Values: band gap on the k-point mesh and net spin moment per atom of 10 crystals of space group C2/m, obtained from r2SCAN calculations run in VASP. Each structure was first relaxed with PBE+U. Gaps under 0.1 eV are given as zero. The column of mean atomic mass is taken from the formula alone.

```
crystal      mean atomic mass (u)  gap on the k-point mesh (eV)  net moment per atom (μB)
LiV7O12                        28                           0.0                      0.03
K2V4Fe2O13                     29                           0.0                      0.00
LiFeSe2O8                      29                           1.4                      0.42
Na2V3SbO8                      32                           0.6                      0.14
Cr2Fe3NiO8                     33                           0.0                      0.24
LiMnSn2F11                     34                           1.6                      0.33
VMn6SbO12                      35                           0.0                      1.30
K2Nb4V2O13                     36                           0.1                      0.00
Cs2ZrFe3F12                    42                           0.0                      0.22
Cr2TlCoO6                      46                           0.9                      0.00
```

Sorting by net spin moment per atom gives no clear order in band gap on the k-point mesh.

Such calculations cannot tell whether each of these crystals can be made. Some exist only on paper.